This data set contains 6 films with (10-10) faces. For each, CP2K 2026.2 with PBEsol provides the calculated band gap and ionisation energy. We take the crystal structures from relaxations carried out with PBE.

```
crystal          crystal structure    film  band gap (eV)  ionisation energy (eV)
KAlMo2O8(10-10)              P-3m1   4.9 Å            0.4                     6.3
Si5PbC6(10-10)                P31m  14.4 Å            1.6                     6.1
Ce2ZrO6(10-10)               P-3m1   6.6 Å            2.0                     5.8
AlN(10-10)                wurtzite  13.5 Å            2.6                     5.8
Cd6Te5Se(10-10)               P31m  13.9 Å            1.2                     5.4
CdPbTe2(10-10)                R-3m   5.2 Å            0.6                     4.6
```

The table's largest band gap belongs to AlN(10-10) (2.6 eV), its smallest to KAlMo2O8(10-10) (0.4 eV). The band gap varies without any clear dependence on the ionisation energy.